Using GPAW 26.7.0 with revPBE+D3, we computed the band gaps of 10 crystals that contain phosphorus, and the table reports the results. Prior to these calculations, the structures were relaxed with PBE. Unlike the other columns, the mean atomic mass is fixed by the formula and was not calculated.

```
crystal	structure	mean atomic mass (u)	band gap (eV)
GaIn2As2P	I-4m2	80.03	0.00
Al5GaAs5P	P3m1	50.85	0.00
AlSbP2	R3m	52.67	0.00
Ga4AsP2N	Pm	53.72	0.00
Ga4AsP3	Pmm2	55.84	1.30
GaP	wurtzite	50.35	1.41
AlInP2	R3m	50.94	1.47
Al2AsP	P-4m2	39.96	1.55
GaAlP2	P3m1	39.66	1.67
GaAlP2	R3m	39.66	1.69
```

With almost equal mean atomic masses (50.85 u for Al5GaAs5P, 50.94 u for AlInP2), the two crystals still differ distinctly in band gap: 0.00 eV against 1.47 eV. A higher mean atomic mass is mostly accompanied by a smaller band gap in this set, though not in every case. Compared with Al5GaAs5P, Ga4AsP3 has a higher mean atomic mass (55.84 u versus 50.85 u) but a band gap that is larger (1.30 eV versus 0.00 eV), contrary to the general tendency. The 5 crystals that contain arsenic have a mean band gap of 0.57 eV, the others one of 1.25 eV.

The band gaps obtained with revPBE+D3 are, as a rule, smaller than measured band gaps.